Data brief: band gap, volume per atom and static permittivity of crystals that contain germanium

The band gap, volume per atom and static permittivity of 11 crystals that contain germanium were computed at the PBEsol level with Quantum ESPRESSO. The table below gives the results.

```
crystal    structure  band gap (eV)  volume per atom (Å³)  static relative permittivity
Si5GeN8        F-43m            3.4                  8.54                            13
MgGeO3          Cmcm            2.8                  9.19                            21
Ge2SiN4         Imma            2.3                  9.38                            14
Ge2SiN4       spinel            1.6                  9.40                            16
ZrSi4GeN8      F-43m            2.9                  9.43                            15
Si4GePbN8      F-43m            1.9                  9.57                            15
Mg2GeO4       spinel            3.2                 10.10                             9
SiGe3C4        P-43m            1.7                 11.47                            11
ZrGeO4         I-4m2            3.1                 12.45                            13
K2GeF6         P-3m1            6.0                 14.14                             8
CsKGeF6         P3m1            6.0                 17.57                             7
```

Crystals with a larger volume per atom mostly had a lower static permittivity. Ge2SiN4 (spinel) and Si5GeN8 went against this tendency. Ge2SiN4 (spinel) had the larger volume per atom (9.40 Å³ against 8.54 Å³), yet its static permittivity (16) was higher than that of Si5GeN8 (13). The static permittivity was highest for MgGeO3, with 21, and lowest for CsKGeF6, with 7.